Results: surface energy and band gap of films that contain indium

All 8 films that contain indium in the table were calculated in Quantum ESPRESSO with PBE, and the surface energy and band gap given are the resulting values.

```
crystal	crystal structure	film	surface energy (J/m²)	band gap (eV)
LiIn4Cu(100)	I422	10.1 Å	0.508	0.00
Al2GaInN4(100)	I-4	9.2 Å	2.420	0.48
AlGaInN3(11-20)	P3m1	9.9 Å	1.381	0.95
In2Pt(111)	antifluorite	11.2 Å	0.715	0.00
Ga2InN3(010)	Imm2	15.0 Å	1.579	0.79
TiInAs2(11-20)	P3m1	4.2 Å	0.366	0.00
InN(001)	rock salt	14.1 Å	0.742	0.00
InBi(100)	P4/nmm	12.4 Å	0.400	0.00
```

On the whole, crystals with a higher surface energy also have a larger band gap, though the trend is not strict. This does not hold for Al2GaInN4(100) and AlGaInN3(11-20). The surface energy of Al2GaInN4(100) is higher (2.420 J/m² against 1.381 J/m²), but its band gap of 0.48 eV is smaller than the 0.95 eV of AlGaInN3(11-20). The surface energy is highest for Al2GaInN4(100) and lowest for TiInAs2(11-20), at 2.420 J/m² and 0.366 J/m² respectively.